## Minimum direct gap, Young's modulus and bulk modulus of crystals that contain lithium

For 7 crystals that contain lithium I have computed the minimum direct gap, Young's modulus and bulk modulus with PBEsol, using Quantum ESPRESSO. The results are collected in the table below.

```
crystal,minimum direct gap (eV),Young's modulus (GPa),bulk modulus (GPa)
LiGaTe2 (I-42d),1.737,33.23,29.97
LiGaSe2 (I-42d),2.112,44.50,38.79
Li6I3N (P-3m1),2.211,44.31,29.33
LiNbO3 (R3c),3.527,165.10,114.64
LiBr (NiAs type),4.966,43.10,28.98
Li3N (P6_3/mmc),2.149,116.31,68.66
LiYS2 (R-3m),2.803,80.96,52.43
```

The highest bulk modulus in the table belongs to LiNbO3 and the lowest to LiBr. On the whole, crystals with a higher Young's modulus also have a higher bulk modulus, although the rule is not without exceptions. Consider Li6I3N and LiGaTe2. The Young's modulus is 44.31 GPa for Li6I3N and 33.23 GPa for LiGaTe2, so Li6I3N has the higher Young's modulus. Its bulk modulus, however, is lower: 29.33 GPa, as against 29.97 GPa.